For each of 10 crystals of space group Pmmm that contain nitrogen, the table shows the density and lattice parameter a. These figures were computed with PBEsol, using VASP.

| crystal | density (g/cm³) | a (Å) |
|---|---|---|
| Sn2BrNF4 | 4.00 | 4.0217 |
| Y3Sc4AlN8 | 5.02 | 3.2503 |
| Y3ScAl2N6 | 5.09 | 3.2581 |
| Y3Sc4GaN8 | 5.33 | 3.2657 |
| Y3Sc4InN8 | 5.54 | 3.3008 |
| Y3ScGa2N6 | 5.90 | 3.2991 |
| Ti2NbVN4 | 6.51 | 2.9800 |
| Ti2NbN3 | 6.56 | 3.0148 |
| Zr5TiN6 | 7.12 | 3.1803 |
| Ga3InN4 | 7.68 | 3.0554 |

Where the density is higher, the lattice parameter a is mostly smaller. Compare Y3Sc4InN8 with Y3Sc4AlN8. With 5.54 g/cm³ against 5.02 g/cm³, Y3Sc4InN8 has the higher density. Its lattice parameter a, however, is larger, at 3.3008 Å against 3.2503 Å. Y3ScGa2N6 and Y3ScAl2N6 also go against the tendency. Y3ScGa2N6 has the higher density (5.90 g/cm³ against 5.09 g/cm³), yet its lattice parameter a is larger than that of Y3ScAl2N6: 3.2991 Å against 3.2581 Å. Crystals that contain titanium, 3 in all, average 3.0584 Å in lattice parameter a, against 3.3502 Å for the rest. Down the group, the lattice parameter a rises at each step: Y3Sc4AlN8 3.2503 Å, Y3Sc4GaN8 3.2657 Å, Y3Sc4InN8 3.3008 Å.